The band gaps of crystals of space group P-43m that contain antimony

This table gives calculated band gaps for 8 crystals of space group P-43m that contain antimony. The method is LAK, and the program is VASP 6.6.1. Before these calculations, all structures were relaxed with a different method, r2SCAN. No calculation enters the mean atomic mass, which is fixed by the formula of each crystal.

```
crystal,mean atomic mass (u),band gap (eV)
Y4Sb2Te3,109.1,0.16
In4Bi3Sb,151.0,0.00
Y4Sb2Se3,92.9,0.21
In4BiSb3,129.2,0.00
Y4Sb2S3,77.3,0.21
ZrTi3Co4Sb4,79.8,1.24
Nb2Cd3Sb4,112.2,0.00
Zr3TiCo4Sb4,87.0,1.23
```

Crystals with a higher mean atomic mass mostly have a smaller band gap. The tendency does not hold for Zr3TiCo4Sb4 and Y4Sb2S3. The mean atomic mass of Zr3TiCo4Sb4 is higher (87.0 u against 77.3 u), but its band gap is larger (1.23 eV against 0.21 eV).